Calculations with HSEsol in VASP give the band gaps of the 10 crystals that contain zirconium listed here. Structural relaxation was done beforehand with PBE, a different method from that of the calculations themselves. Unlike the other columns, the mean atomic mass is not calculated but taken from the formula of each crystal.

```
crystal,band gap (eV),mean atomic mass (u)
Sc2ZrGeO7 (Cmc2_1),3.4,33.25
Zr2SiSnO8 (I-4m2),5.1,38.10
ZrSi3O8 (C222),5.9,25.29
ZrFe2PbO6 (R3),2.7,50.61
ZrHf3O8 (C222),5.8,62.89
ZrSnTe (P4/nmm),0.0,112.51
ZrWS2 (Pmm2),0.0,84.80
ZrO2 (Pbca),5.3,41.07
Zr2TiSnO8 (I-4m2),4.9,39.75
BaZrSi3O9 (P-6c2),6.3,32.63
```

The band gap and the mean atomic mass broadly move in opposite directions: where the band gap is larger, the mean atomic mass is mostly lower. The trend does not hold everywhere. Compared with Sc2ZrGeO7, ZrHf3O8 has a larger band gap (5.8 eV against 3.4 eV), but its mean atomic mass is higher (62.89 u against 33.25 u). Of the crystals listed, 3 contain silicon. Their mean band gap is 5.8 eV, while that of the others is 3.2 eV.